Formation energy, density and density of states near the Fermi level of crystals that contain yttrium

The table below lists the formation energy, density and density of states near the Fermi level of 13 crystals that contain yttrium, calculated with PBE in VASP 6.6.1.

| crystal | structure | formation energy (eV/atom) | density (g/cm³) | DOS within 0.2 eV of the Fermi level (states/eV per atom) |
|---|---|---|---|---|
| LiY6Al | P-6m2 | −0.0020 | 4.162 | 1.37 |
| YCu4Au | F-43m | −0.3415 | 9.825 | 0.56 |
| Y2GaSn2Bi | Amm2 | −0.5008 | 7.179 | 0.40 |
| YGa2Ni2C | I4/mmm | −0.2391 | 6.447 | 0.46 |
| YGa2Pt2 | I4/mmm | −0.8698 | 11.162 | 0.50 |
| Y4MgScOs2 | R-3m | −0.0597 | 7.454 | 0.84 |
| LaY4Mg5 | P4/mmm | −0.1047 | 3.636 | 1.24 |
| YNi2P2 | I4/mmm | −1.0349 | 6.295 | 0.32 |
| Y6MgAg | P-6m2 | 0.0049 | 4.776 | 1.46 |
| Y3Ti3Al2C2 | P4mm | −0.3625 | 4.322 | 0.71 |
| LiY6In | P-6m2 | −0.0443 | 4.641 | 1.45 |
| YReSi | P4/nmm | −0.4946 | 8.785 | 0.85 |
| Y4InPd4Bi | P4/m | −0.8769 | 8.059 | 0.64 |

The density of states near the Fermi level ranged from 0.32 states/eV per atom for YNi2P2 to 1.46 states/eV per atom for Y6MgAg. As a rule, where the density of states near the Fermi level was higher, the formation energy was higher too. YReSi and YGa2Ni2C went against this trend. YReSi had the higher density of states near the Fermi level of the two (0.85 states/eV per atom against 0.46 states/eV per atom), yet its formation energy was lower: −0.4946 eV/atom against −0.2391 eV/atom. The mean density of states near the Fermi level was 0.45 states/eV per atom among the 3 crystals that contain gallium and 0.94 states/eV per atom among the rest. A pair with almost equal density of states near the Fermi level but distinct formation energy was Y4MgScOs2 and YReSi: 0.84 states/eV per atom and 0.85 states/eV per atom, against −0.0597 eV/atom and −0.4946 eV/atom.